**Point defects in crystals that contain chlorine and their calculated maximum shift of a host atom, gap between filled and empty levels and outward shift of the neighbours**

The table below lists the maximum shift of a host atom, gap between filled and empty levels and outward shift of the neighbours of 17 point defects in crystals that contain chlorine, all calculated with PBEsol in the unnamed plane-wave code.

| crystal | crystal structure | defect | max. shift of a host atom (Å) | gap between filled and empty levels (eV) | mean outward shift of neighbours (Å) |
|---|---|---|---|---|---|
| LuInAsCl | – | In-on-Lu antisite, sheet, cell of 36 atoms | 0.3 | 0.251 | 0.220 |
| TiAsCl | – | As vacancy, sheet, cell of 35 atoms | 0.2 | 0.000 | 0.177 |
| K3I2Cl | C2/m | Cl vacancy, +2.4% biaxial strain in the (11-20) plane, cell of 23 atoms | 0.1 | 0.114 | 0.086 |
| Li5BrCl4 | I4/mmm | Br-on-Cl antisite (site 2 of 2), cell of 50 atoms | 0.1 | 5.723 | 0.080 |
| NaLiAg2Cl4 | Pmm2 | Ag-on-Li antisite, cell of 32 atoms | 0.1 | 1.560 | 0.079 |
| K2BrCl | P4/mmm | Cl vacancy, cell of 31 atoms | 0.1 | 0.143 | 0.076 |
| TlCl | rock salt | Tl vacancy, cell of 31 atoms | 0.1 | 0.000 | 0.073 |
| LaCl3 | P6_3/m | Cl vacancy, cell of 23 atoms | 0.1 | 0.287 | 0.070 |
| Cs5RbCl6 | P-3m1 | Cl vacancy (site 1 of 3), cell of 35 atoms | 0.0 | 0.065 | 0.048 |
| K4Br3Cl | Im-3m | Br vacancy, cell of 31 atoms | 0.0 | 0.081 | 0.011 |
| Zr4BrN4Cl3 | – | Br-on-Cl antisite (site 2 of 2), sheet, cell of 36 atoms | 0.0 | 1.781 | 0.005 |
| PbClF | Pmmn | Cl vacancy, −2% biaxial strain in the (100) plane, cell of 23 atoms | 0.0 | 0.229 | -0.013 |
| LiCl | Immm | Cl vacancy, +1.5% biaxial strain in the (110) plane, cell of 53 atoms | 0.0 | 0.833 | -0.014 |
| Cs2PtCl6 | Fm-3m | Pt vacancy, cell of 35 atoms | 1.2 | 0.699 | -0.065 |
| InCl | Cmcm | Cl vacancy, cell of 23 atoms | 0.5 | 0.000 | -0.244 |
| KClO3 | R3m | Cl vacancy, cell of 44 atoms | 1.2 | 1.124 | -0.433 |
| CaCl2O4 | – | O vacancy, sheet, cell of 27 atoms | 0.6 | 2.688 | -0.592 |

For these crystals, the outward shift of the neighbours and the gap between filled and empty levels appear to be unrelated.